Computed minimum optical phonon frequency, density and mean nearest-neighbour distance across crystals of space group Pmn2_1

This table collects 14 crystals of space group Pmn2_1. Their minimum optical phonon frequency, density and mean nearest-neighbour distance were calculated with MACE at the MACE-MPA-0 level.

| crystal | min. optical phonon at Γ (cm⁻¹) | density (g/cm³) | mean nearest-neighbour distance (Å) |
|---|---|---|---|
| AlPtIrAs | 58.1 | 12.663 | 2.536 |
| AlCu2Sb | 52.4 | 6.694 | 2.530 |
| AgIrGe2 | 60.8 | 10.793 | 2.515 |
| TiNiGe2 | 49.9 | 7.042 | 2.464 |
| HfNiSi2 | 83.2 | 8.682 | 2.452 |
| ZrCoSi2 | 39.7 | 6.087 | 2.428 |
| CoPtGe2 | 62.4 | 11.036 | 2.424 |
| VFeAs2 | 104.0 | 7.325 | 2.408 |
| Ga2AsP | 75.9 | 4.593 | 2.407 |
| NiPdSi2 | 99.2 | 6.814 | 2.356 |
| TiZnCu2S4 | 56.2 | 3.911 | 2.319 |
| Mn2AsP | 132.2 | 6.926 | 2.307 |
| Mn2SiB | 147.3 | 6.103 | 2.094 |
| MnCoB2 | 172.2 | 7.287 | 1.952 |

Among the crystals in the table, MnCoB2 has the highest minimum optical phonon frequency at 172.2 cm⁻¹, and ZrCoSi2 has the lowest at 39.7 cm⁻¹. There is a general trend in the table for the minimum optical phonon frequency to be lower where the mean nearest-neighbour distance is larger. One exception is HfNiSi2. Its mean nearest-neighbour distance is larger than that of TiZnCu2S4 (2.452 Å against 2.319 Å), yet its minimum optical phonon frequency is higher (83.2 cm⁻¹ against 56.2 cm⁻¹). With a mean nearest-neighbour distance of 2.428 Å for ZrCoSi2 and 2.408 Å for VFeAs2, the two are almost equal in mean nearest-neighbour distance. Their minimum optical phonon frequency values, 39.7 cm⁻¹ and 104.0 cm⁻¹, are not.